The following table gives volume per atom, density and Fermi velocity for 17 crystals that contain carbon. The values were obtained with r2SCAN, as implemented in VASP. Unlike the other columns, the mean atomic mass requires no calculation beyond the formula.

```
crystal  structure  volume per atom (Å³)  mean atomic mass (u)  density (g/cm³)  mean Fermi velocity (×10⁵ m/s)
TaWC          P3m1                 13.07                 125.6             16.0                             6.9
TaC      NiAs type                 11.75                  96.5             13.6                             5.2
HfTaCN         R3m                 11.41                  96.4             14.0                             7.8
TaMoC2       P-6m2                 10.93                  75.2             11.4                             3.7
NbGeSnC       Pmm2                 19.67                  74.1              6.3                             4.3
ZrHfCN        P3m1                 12.30                  73.9             10.0                             5.6
ZrHfCN         R3m                 12.28                  73.9             10.0                             8.8
HfNbC2        R-3m                 11.78                  73.9             10.4                             6.7
TaVPC        P-6m2                 15.39                  68.7              7.4                             3.8
VWCN           R3m                  9.81                  65.2             11.0                             4.6
TaCrCN        P3m1                  9.80                  64.7             11.0                             2.7
InC      rock salt                 13.79                  63.4              7.6                             8.0
NbVCN        P-6m2                 11.61                  42.5              6.1                             4.7
TiNbCN        Pmm2                 10.79                  41.7              6.4                             2.8
NbVBC          R3m                 10.65                  41.7              6.5                             3.8
ZrVC2          R3m                 13.81                  41.5              5.0                             2.8
Cr2C     CdI2 type                  9.71                  38.7              6.6                             3.8
```

The highest density belongs to TaWC (16.0 g/cm³). The lowest belongs to ZrVC2 (5.0 g/cm³). In general, the density is higher where the mean atomic mass is higher. The tendency fails for NbGeSnC and TaCrCN. Although NbGeSnC has the higher mean atomic mass, 74.1 u against 64.7 u, its density of 6.3 g/cm³ is lower than the 11.0 g/cm³ of TaCrCN. Because its volume per atom of 19.67 Å³ exceeds the 9.80 Å³ of TaCrCN, NbGeSnC has the lower density, although its atoms are heavier on average. Not all of these crystals are necessarily accessible in practice. The calculations do not address this, and some structures are purely hypothetical.